Elastic constant C12 and shear modulus across a set of crystals that contain phosphorus

Listed below are elastic constant C12 and shear modulus of 9 crystals that contain phosphorus. Every value was calculated with PBEsol using VASP 6.6.1.

```json
[
  {"crystal": "In3As2P (I-4m2)", "C12 (GPa)": 28.03, "shear modulus (GPa)": 28},
  {"crystal": "AgBiPI (R3m)", "C12 (GPa)": 42.13, "shear modulus (GPa)": 12},
  {"crystal": "Al3InP4 (I-42m)", "C12 (GPa)": 62.98, "shear modulus (GPa)": 42},
  {"crystal": "BaTaPO2 (P4/mmm)", "C12 (GPa)": 136.17, "shear modulus (GPa)": 82},
  {"crystal": "Ga2In3As2P3 (R3m)", "C12 (GPa)": 42.96, "shear modulus (GPa)": 34},
  {"crystal": "Ga5Sb3P2 (R3m)", "C12 (GPa)": 35.25, "shear modulus (GPa)": 36},
  {"crystal": "In4SbP3 (R3m)", "C12 (GPa)": 46.44, "shear modulus (GPa)": 24},
  {"crystal": "HgP2 (P6_3/mmc)", "C12 (GPa)": 24.14, "shear modulus (GPa)": 18},
  {"crystal": "BaLi4P2 (I4_1/amd)", "C12 (GPa)": 2.12, "shear modulus (GPa)": 10}
]
```

Of the crystals in the table, BaTaPO2 has the highest shear modulus, 82 GPa, and BaLi4P2 the lowest shear modulus, 10 GPa. The elastic constant C12 and the shear modulus tend to rise together: a crystal whose elastic constant C12 is higher usually has a higher shear modulus. In4SbP3 runs against this: its elastic constant C12 is higher than that of Ga5Sb3P2 (46.44 GPa against 35.25 GPa), yet its shear modulus, 24 GPa, is lower than the 36 GPa of Ga5Sb3P2.

Not all of these crystals are known to exist outside calculations. Results of this kind do not show which ones can be made.